The table lists the calculated formation energy and minimum direct gap of 9 crystals that contain indium. All values were obtained with LDA in CP2K.

```
crystal    structure  formation energy (eV/atom)  minimum direct gap (eV)
Al3GaInP5        R3m                     -0.4919                     1.25
InSe           P-6m2                     -0.4954                     0.19
In8Se7S         P3m1                     -0.5100                     0.22
YAl3In2N6         Cm                     -1.1749                     1.74
Y3AlInN5         R3m                     -1.5147                     1.32
Y2ScInN4        P4mm                     -1.6379                     0.23
ScInCdO4         R3m                     -2.3049                     1.28
YIn3O6            R3                     -2.3108                     2.14
ScInO3           R32                     -2.8359                     3.10
```

In most cases, a larger minimum direct gap goes with a lower formation energy. The tendency does not hold for Al3GaInP5 compared with In8Se7S. Although the minimum direct gap of Al3GaInP5 is larger, at 1.25 eV against 0.22 eV, its formation energy of -0.4919 eV/atom is higher than the -0.5100 eV/atom of In8Se7S. The mean formation energy is -2.4839 eV/atom among the 3 crystals that contain oxygen and -0.9708 eV/atom among the others. Of all entries, Al3GaInP5 has the highest formation energy (-0.4919 eV/atom) and ScInO3 the lowest formation energy (-2.8359 eV/atom).